For 8 crystals that contain antimony, the mean nearest-neighbour distance and density were calculated with PET-OMat-S in UPET. The values are given below.

```
crystal      structure  mean nearest-neighbour distance (Å)  density (g/cm³)
Ag3Sb       Cu3Au type                                 3.03            9.376
In2Ni3Sb2           Cm                                 2.59            8.463
RuSbO3            P4mm                                 2.06            7.010
AgSbS2        I4_1/amd                                 2.75            5.669
AlB3Sb4           Amm2                                 2.35            5.315
Ga3In2Sb4P         R3m                                 2.65            5.167
Cu3SbTeS3           Cm                                 2.35            5.118
Al3GaSb4          P3m1                                 2.69            4.384
```

In this set, the density and the mean nearest-neighbour distance appear unrelated. Of all entries, the density is highest for Ag3Sb, at 9.376 g/cm³, and lowest for Al3GaSb4, at 4.384 g/cm³.